**Band gaps of crystals of space group P3m1**

The following table contains calculated values: the band gaps of 6 crystals of space group P3m1, obtained with PBEsol+SOC in VASP 6.6.1. All structures were first relaxed with PBEsol, and the calculations were then performed on them. Of the quantities listed, only the mean atomic mass is obtained from the formula rather than from the calculations.

```
crystal  band gap (eV)  mean atomic mass (u)
GeSnPbC            0.0                 102.6
SnGeSiC            0.0                  57.9
Si3PbC4            0.4                  42.4
Si3SnC4            0.9                  31.4
Ga3AsP2            1.1                  57.7
Si3GeC4            1.8                  25.6
```

On the whole, the crystals with the larger band gap are those with the lower mean atomic mass. Compare Ga3AsP2 with Si3PbC4. The band gap is larger for Ga3AsP2 (1.1 eV, against 0.4 eV), while the mean atomic mass of Ga3AsP2 is higher (57.7 u, against 42.4 u).